Listed below are the volume per atom, effective hole mass, density and effective electron mass of 9 crystals of four elements, each computed at the PBEsol level with VASP 6.6.1.

| crystal | structure | volume per atom (Å³) | hole mass (mₑ) | density (g/cm³) | electron mass (mₑ) |
|---|---|---|---|---|---|
| ZnGa2Te2Se2 | C2 | 26.7 | 0.194 | 5.494 | 0.19 |
| Cd6TeSe3S2 | P31m | 27.9 | 0.220 | 5.468 | 0.07 |
| Ca6As2Br3Cl3 | Pmmm | 27.6 | 0.358 | 3.167 | 0.37 |
| Zn3BeSeS3 | R3m | 18.7 | 0.373 | 4.213 | 0.18 |
| Co4SbAs3S4 | R3 | 14.4 | 0.487 | 6.834 | 3.44 |
| Bi4NClO4 | C2/m | 17.5 | 0.940 | 8.994 | 0.30 |
| LuYSi2O7 | C2/c | 12.8 | 2.586 | 5.105 | 0.48 |
| LiZnPO4 | I-4 | 11.9 | 2.721 | 3.346 | 0.53 |
| Sc2Al3BN6 | Cm | 10.7 | 3.997 | 3.438 | 1.27 |

Of the crystals in the table, Cd6TeSe3S2 had the largest volume per atom (27.9 Å³) and Sc2Al3BN6 the smallest volume per atom (10.7 Å³). On the whole, the volume per atom and the effective hole mass moved in opposite directions: crystals whose volume per atom was larger mostly had a smaller effective hole mass. Compared with ZnGa2Te2Se2, Cd6TeSe3S2 had a larger volume per atom (27.9 Å³ against 26.7 Å³) but a larger effective hole mass (0.220 mₑ against 0.194 mₑ), contrary to the trend. Averaged over the 3 crystals that contain selenium, the volume per atom was 24.4 Å³, whereas the average over the rest was 15.8 Å³.